### Crystals of space group Pnma: band gaps

I ran 11 crystals of space group Pnma through GPAW 26.7.0 at the HSE06@PBE level. The table gives their band gaps. I didn't relax the structures with the method used here. They had been relaxed with PBEsol beforehand. The mean atomic mass column comes straight from the formula, not from the calculations.

```
crystal  mean atomic mass (u)  band gap (eV)
Al2SiO5                  20.3           6.98
Li2HClO                  13.3           6.97
SrCO3                    29.5           6.52
PbZrO3                   69.3           3.80
LiMgAs                   35.4           1.98
K2Se3                    63.0           1.67
BiSbS3                   85.4           1.63
In2O3                    55.5           1.48
BiSbSe3                 113.5           1.28
Sn2S3                    66.7           1.03
BiSbTe3                 142.7           0.64
```

Band gap and mean atomic mass tend to go opposite ways. Where the band gap is larger, the mean atomic mass is usually lower. In2O3 and PbZrO3 are a counterexample. With 3.80 eV against 1.48 eV, PbZrO3 has the larger band gap. But its mean atomic mass is higher: 69.3 u, against 55.5 u for In2O3. Look at BiSbS3 1.63 eV, BiSbSe3 1.28 eV, BiSbTe3 0.64 eV. One element goes down its group, and the band gap goes down every time.